Using FLEUR with PBE, we computed the minimum direct gaps of 9 crystals that contain indium. The table summarizes the results. The structures had been relaxed beforehand with LDA. The mean atomic mass column is taken from the formulas rather than computed.

<table>
<tr><th>crystal</th><th>structure</th><th>mean atomic mass (u)</th><th>minimum direct gap (eV)</th></tr>
<tr><td>Al2InN3</td><td>P3m1</td><td>35.13</td><td>1.31</td></tr>
<tr><td>Al2Ga2InN5</td><td>R3m</td><td>37.83</td><td>2.53</td></tr>
<tr><td>Ga3InO6</td><td>R3</td><td>42.00</td><td>2.59</td></tr>
<tr><td>InAlN2</td><td>P-6m2</td><td>42.45</td><td>1.56</td></tr>
<tr><td>ScInN2</td><td>P4/mmm</td><td>46.95</td><td>1.11</td></tr>
<tr><td>AlGa2InS6</td><td>R3</td><td>47.36</td><td>1.37</td></tr>
<tr><td>GaInN2</td><td>P3m1</td><td>53.14</td><td>0.47</td></tr>
<tr><td>Al2InSb2As</td><td>I-4m2</td><td>81.20</td><td>0.49</td></tr>
<tr><td>Al3InSb4</td><td>P-4m2</td><td>85.35</td><td>1.12</td></tr>
</table>

Crystals with a larger minimum direct gap tend to have a lower mean atomic mass. Despite a minimum direct gap of 2.59 eV, larger than the 1.31 eV of Al2InN3, Ga3InO6 has a mean atomic mass of 42.00 u, which is higher than the 35.13 u of Al2InN3. Likewise, the mean atomic mass of Al3InSb4 is higher than that of GaInN2 (85.35 u against 53.14 u), even though Al3InSb4 has the larger minimum direct gap, 1.12 eV compared with 0.47 eV. For ScInN2 and Al3InSb4, the minimum direct gap barely differs (1.11 eV, 1.12 eV), while the mean atomic mass does (46.95 u, 85.35 u).